Values of electron affinity, band gap and ionisation energy were calculated for 11 sheets that contain chlorine using HSEsol in VASP and are tabulated here. The crystal structures were relaxed with PBEsol before these calculations.

| crystal | electron affinity (eV) | band gap (eV) | ionisation energy (eV) |
|---|---|---|---|
| AgBiCl4 | 4.39 | 2.9 | 7.3 |
| CrBr2Cl | 4.35 | 3.4 | 7.7 |
| CdGeBr2Cl4 | 4.83 | 3.5 | 8.3 |
| CoCl2 | 4.08 | 3.7 | 7.8 |
| NiCl2 | 4.08 | 3.9 | 8.0 |
| PbCl2 | 4.04 | 3.9 | 8.0 |
| CdGeCl6 | 4.65 | 4.0 | 8.7 |
| BiCl3 | 4.13 | 4.3 | 8.4 |
| NiCl2O8 | 4.62 | 5.3 | 10.0 |
| CaCdCl4 | 3.43 | 5.6 | 9.0 |
| AlClO | 1.55 | 7.4 | 8.9 |

Crystals with a larger band gap tend to have a higher ionisation energy as well, though not without exception. The tendency does not hold for AlClO and NiCl2O8. Although AlClO has a larger band gap (7.4 eV against 5.3 eV), its ionisation energy is lower (8.9 eV against 10.0 eV). Across the table, NiCl2O8 is at the top end of the ionisation energy range with 10.0 eV, and AgBiCl4 is at the bottom end with 7.3 eV.